**Minimum direct gap, mean nearest-neighbour distance and formation energy of crystals that contain titanium, calculated values**

Here are the minimum direct gap, mean nearest-neighbour distance and formation energy of 14 crystals that contain titanium. None of these values is taken from experiment: each comes from my own WC calculation in SIESTA.

| crystal | structure | minimum direct gap (eV) | mean nearest-neighbour distance (Å) | formation energy (eV/atom) |
|---|---|---|---|---|
| BaTi2PbO6 | P4/mmm | 1.927 | 2.132 | -3.01 |
| Zr2TiPb3O9 | Pm | 2.660 | 2.082 | -2.57 |
| HfTiSi2O8 | I-4m2 | 2.767 | 1.703 | -3.16 |
| BaSrTi2O6 | Amm2 | 1.946 | 2.091 | -3.37 |
| BaTiO3 | Amm2 | 2.360 | 2.079 | -3.39 |
| Sr2ZrTiO6 | Fm-3m | 2.380 | 2.138 | -3.45 |
| BaSrTi2O6 | P4/mmm | 2.030 | 2.119 | -3.48 |
| Ti3N2O3 | Cmc2_1 | 1.788 | 1.924 | -2.63 |
| TiO2 | I4_1/amd | 2.401 | 1.930 | -3.30 |
| Sr2HfTiO6 | I4/m | 2.743 | 2.097 | -3.58 |
| BaTi2SnO6 | Amm2 | 1.179 | 2.015 | -2.89 |
| HfTi2SnO8 | Imm2 | 1.639 | 1.968 | -2.90 |
| Mg2TiGeO6 | C2/m | 2.422 | 1.960 | -2.54 |
| SrCaTi2O6 | P4mm | 2.385 | 2.049 | -3.35 |

The minimum direct gap ranges from 1.179 eV for BaTi2SnO6 up to 2.767 eV for HfTiSi2O8. Knowing the minimum direct gap of a crystal in this table tells me little about its formation energy. I average the minimum direct gap separately: 1.888 eV for the 5 crystals that contain barium, and 2.354 eV for the rest.